## Degree of spin polarisation near the Fermi level and lattice parameter b in a set of crystals of space group P2_1

Each row is one of 10 crystals of space group P2_1. The degree of spin polarisation near the Fermi level and lattice parameter b come from calculations with PBE. The program was the unnamed code. Whether each crystal can be made is not shown by these calculations. Some exist only on paper.

```
crystal   degree of spin polarisation (%)  b (Å)
Mn2AlSb                              42.5  4.992
CrAlCoSb                             46.3  4.994
InCo2Sb                              48.5  5.022
MnFeGe2                              63.6  4.713
MnCrAlSb                              2.8  4.964
Mn2AlAs                              25.6  4.729
Mn2AlP                               35.3  4.564
CrCoSi2                              16.4  4.450
Mn2SiGe                              43.0  4.608
CrAlCuSb                             12.9  5.178
```

MnFeGe2 has the highest degree of spin polarisation near the Fermi level in the table, at 63.6 %. MnCrAlSb has the lowest degree of spin polarisation near the Fermi level, at 2.8 %. Sorting by lattice parameter b does not sort by degree of spin polarisation near the Fermi level. In this set they seem unrelated.